The table below lists the maximum gap near the Fermi level, distance to the site's neighbours and change in volume per atom of 19 point defects in crystals that contain gallium. All values were calculated with PBEsol in VASP.

| crystal | crystal structure | defect | max. gap near the Fermi level (eV) | mean distance to neighbours (Å) | change in volume (%) |
|---|---|---|---|---|---|
| Ga2O3 | R-3c | 25% Zr | 2.41 | 2.1336 | 14.748 |
| Li3Al2GaO6 | C2/m | Hg-doped, cell of 36 atoms | 2.87 | 2.2024 | 5.527 |
| Al2Ga2AsP3 | Fmm2 | Sn-doped, cell of 32 atoms | 1.21 | 2.5602 | 1.525 |
| GaInAsP | Cm | 16.7% Se | 0.25 | 2.6703 | 1.444 |
| AlGa4P5 | I-4m2 | 10% Ge | 1.05 | 2.4400 | 1.395 |
| GdGa3O6 | Cm | 16.7% N | 1.81 | 1.9114 | 1.328 |
| RbGaSbH | P3m1 | Te-doped, cell of 36 atoms | 0.58 | 2.7735 | 1.201 |
| Al2Ga5As6P | R3m | Sb-doped, cell of 42 atoms | 0.58 | 2.5836 | 1.144 |
| GaAl3N4 | P3m1 | Ge-doped, cell of 32 atoms | 3.05 | 1.9478 | 1.072 |
| ScGaO3 | C2/m | 8.33% N | 2.17 | 2.0295 | 1.011 |
| Ga3InN4 | P3m1 | 6.25% O | 0.40 | 2.0571 | 0.916 |
| GaInP2 | R3m | Sn-doped, cell of 28 atoms | 0.69 | 2.5212 | 0.754 |
| ScGaInN3 | P3m1 | 8.33% O | 1.49 | 2.2599 | 0.705 |
| Al5GaN6 | P3m1 | 5% Si | 3.09 | 1.7869 | 0.105 |
| AlGaInP3 | P3m1 | Sc-doped, cell of 24 atoms | 1.36 | 2.5012 | -0.193 |
| GaInO3 | R32 | 12.5% Zn | 1.61 | 2.1368 | -1.145 |
| GaAlSb2 | P3m1 | Si-doped, cell of 36 atoms | 0.25 | 2.4270 | -1.530 |
| Al2Ga2SbAs3 | P-4m2 | Si-doped, cell of 32 atoms | 0.61 | 2.4499 | -1.643 |
| Ga2InN3 | P3m1 | Mg-doped, cell of 24 atoms | 0.86 | 2.0368 | -1.948 |

- In most cases, a larger maximum gap near the Fermi level was accompanied by a smaller distance to the site's neighbours.
- A comparison of Sc-doped AlGaInP3 and Ga3InN4 with 6.25% O gave a contrary result: Sc-doped AlGaInP3 had a larger maximum gap near the Fermi level (1.36 eV, against 0.40 eV for Ga3InN4 with 6.25% O), but its distance to the site's neighbours was larger (2.5012 Å, against 2.0571 Å).
- Separating the 3 crystals that contain antimony from the others gave a mean maximum gap near the Fermi level of 0.48 eV for the former and 1.56 eV for the latter.